## Longitudinal speed of sound, elastic constant C33, elastic constant C44 and density of states near the Fermi level for crystals of space group P4/mmm

Below are longitudinal speed of sound, elastic constant C33, elastic constant C44 and density of states near the Fermi level of 14 crystals of space group P4/mmm, all computed with PBEsol in VASP.

\begin{tabular}{lrrrr}
\hline
crystal & longitudinal speed of sound (km/s) & C33 (GPa) & C44 (GPa) & DOS within 0.2 eV of the Fermi level (states/eV per atom) \\
\hline
NaInO & 4.482 & 234.1 & 37.6 & 0.2 \\
HfZn2Ga & 4.686 & 195.1 & 82.3 & 0.3 \\
HgPbSe2 & 3.091 & 117.1 & 13.7 & 0.3 \\
TiAl6W & 6.961 & 276.9 & 106.1 & 0.4 \\
AgIr3 & 4.875 & 360.6 & 131.4 & 0.8 \\
CdPbS2 & 3.946 & 142.5 & 21.6 & 0.1 \\
NbSF2 & 6.971 & 350.6 & 27.4 & 0.5 \\
Ru2WMo & 5.966 & 441.4 & 161.9 & 1.0 \\
Cs2AgAsCl6 & 3.533 & 37.1 & 10.9 & 0.1 \\
CuAgPt2 & 4.155 & 232.6 & 69.3 & 0.9 \\
Mg2AsH & 6.032 & 157.0 & 26.4 & 0.1 \\
CuRu3 & 6.293 & 342.8 & 189.5 & 1.2 \\
VPt & 5.698 & 457.4 & 180.1 & 0.7 \\
TiPd & 5.553 & 277.0 & 91.8 & 1.2 \\
\hline
\end{tabular}

The elastic constant C44 is highest for CuRu3, at 189.5 GPa, and lowest for Cs2AgAsCl6, at 10.9 GPa. Crystals with a higher elastic constant C44 mostly have a higher elastic constant C33 as well.

Against this tendency, the elastic constant C44 of HfZn2Ga exceeds that of NbSF2 (82.3 GPa against 27.4 GPa), while its elastic constant C33 is lower: 195.1 GPa against 350.6 GPa. The tendency also fails for CuRu3 and AgIr3. Although the elastic constant C44 of CuRu3 is higher (189.5 GPa against 131.4 GPa), its elastic constant C33 is lower (342.8 GPa against 360.6 GPa).